### Results for crystals of two elements: magnetocrystalline anisotropy per volume and volume per atom

The following table holds results for 14 crystals of two elements, namely their magnetocrystalline anisotropy per volume and volume per atom. These were computed with LDA in the unnamed code.

<table>
<tr><th>crystal</th><th>structure</th><th>magnetic anisotropy per volume, positive for an easy axis (MJ/m³)</th><th>volume per atom (Å³)</th></tr>
<tr><td>AlFe3</td><td>Fm-3m</td><td>0.00</td><td>10.8</td></tr>
<tr><td>Mn3Sn</td><td>P6_3/mmc</td><td>−1.75</td><td>12.8</td></tr>
<tr><td>MnB2</td><td>P6/mmm</td><td>−0.74</td><td>7.2</td></tr>
<tr><td>CrPt3</td><td>Cu3Au type</td><td>0.00</td><td>14.1</td></tr>
<tr><td>MnIr</td><td>P4/mmm</td><td>3.81</td><td>12.2</td></tr>
<tr><td>Al3Fe5</td><td>Cmmm</td><td>−0.20</td><td>10.8</td></tr>
<tr><td>MnN</td><td>I4/mmm</td><td>1.57</td><td>8.1</td></tr>
<tr><td>CoPt7</td><td>Fm-3m</td><td>0.00</td><td>14.3</td></tr>
<tr><td>Mn3Ge</td><td>P6_3/mmc</td><td>−1.71</td><td>11.0</td></tr>
<tr><td>AlFe7</td><td>I4/mmm</td><td>−0.16</td><td>10.6</td></tr>
<tr><td>CoPt2</td><td>I4/mmm</td><td>−4.04</td><td>13.3</td></tr>
<tr><td>CrPd3</td><td>Cu3Au type</td><td>0.00</td><td>13.6</td></tr>
<tr><td>Mn4N</td><td>Pm-3m</td><td>0.00</td><td>9.7</td></tr>
<tr><td>MnNi</td><td>CsCl type</td><td>0.00</td><td>11.3</td></tr>
</table>

Of the crystals in the table, MnIr has the highest magnetocrystalline anisotropy per volume, at 3.81 MJ/m³, and CoPt2 has the lowest, at -4.04 MJ/m³. There is no clear connection here between the magnetocrystalline anisotropy per volume and the volume per atom.